This report covers 6 crystals that contain ruthenium. Their densities of states near the Fermi level were obtained from PBE calculations carried out in GPAW and are given in the following table. Structural relaxation had been carried out in advance with PBEsol, and the resulting geometries were used as given. It should be stated that the mean atomic mass follows from the formula alone and is not a calculated quantity.

| crystal | structure | DOS within 0.2 eV of the Fermi level (states/eV per atom) | mean atomic mass (u) |
|---|---|---|---|
| Co2NiRu | Cmmm | 1.377 | 69.4 |
| NiIr2Ru | P3m1 | 1.194 | 136.1 |
| Rh3Ru7 | P3m1 | 0.970 | 101.6 |
| IrRuSi2 | P2_1 | 0.681 | 87.4 |
| MnRuP2 | P2_1/m | 0.556 | 54.5 |
| La2AlRuO6 | I4/m | 0.431 | 50.2 |

Among all entries, the density of states near the Fermi level is highest for Co2NiRu, with 1.377 states/eV per atom, and lowest for La2AlRuO6, with 0.431 states/eV per atom. Where the density of states near the Fermi level is higher, the mean atomic mass is usually higher too. The comparison of Co2NiRu with Rh3Ru7 runs against this tendency. Although the density of states near the Fermi level of Co2NiRu is higher, at 1.377 states/eV per atom compared with 0.970 states/eV per atom, its mean atomic mass of 69.4 u is lower than the 101.6 u of Rh3Ru7.